The 8 sheets that contain scandium in the following table are characterised by their band gap and mean nearest-neighbour distance, each value being the result of a calculation with PBEsol in VASP 6.6.1.

```
crystal        band gap (eV)  mean nearest-neighbour distance (Å)
ScTa2BiS4O4             1.82                                 2.18
Sc2Ge2S5                0.86                                 2.57
ScSb3Te6                0.69                                 2.93
ScInSb6Te4Se8           0.40                                 2.80
Sc2GeTe3Se              0.00                                 2.78
YScNb2Se12              0.00                                 2.56
ScGaGeTe4               0.00                                 2.78
Sc4NCl4O                0.00                                 2.35
```

As far as this set of crystals is concerned, the mean nearest-neighbour distance gives no clear indication of the band gap. Although the mean nearest-neighbour distance of Sc2Ge2S5 (2.57 Å) is close to that of YScNb2Se12 (2.56 Å), the two are clearly apart in band gap, with 0.86 eV against 0.00 eV. The mean nearest-neighbour distances range from 2.18 Å for ScTa2BiS4O4 up to 2.93 Å for ScSb3Te6.